Calculated formation energy and net spin moment per atom are given for 10 crystals of space group P4/mmm that contain platinum. The calculations used PBE and were run in VASP 6.6.1. The column of mean atomic mass is included for reference and is determined by composition alone.

```
crystal,formation energy (eV/atom),mean atomic mass (u),net moment per atom (μB)
AlFePt2,-0.56,118,0.8
Fe2NiCuPt4,-0.19,127,1.1
Fe3Pt2,-0.17,112,1.8
Mn2ZnPt,-0.16,93,0.0
Fe5Co2Pt3,-0.13,98,1.9
Fe7Co4Pt3,-0.12,87,2.0
Fe2NiPt,-0.12,91,1.6
FeCoNiPt,-0.11,92,1.3
Fe5Co4Pt,-0.08,71,2.1
NiPt2Ru,0.12,137,0.1
```

At the upper end of the net spin moment per atom range is Fe5Co4Pt with 2.1 μB. At the lower end is Mn2ZnPt with 0.0 μB. In general, the mean atomic mass is lower where the net spin moment per atom is larger. The relation is a tendency, not a rule. A counterexample is Fe2NiCuPt4 against Mn2ZnPt: its net spin moment per atom is larger (1.1 μB against 0.0 μB), but its mean atomic mass of 127 u is higher than the 93 u of Mn2ZnPt. Averaged over the 4 crystals that contain cobalt, the net spin moment per atom is 1.8 μB, against 0.9 μB for the remaining crystals.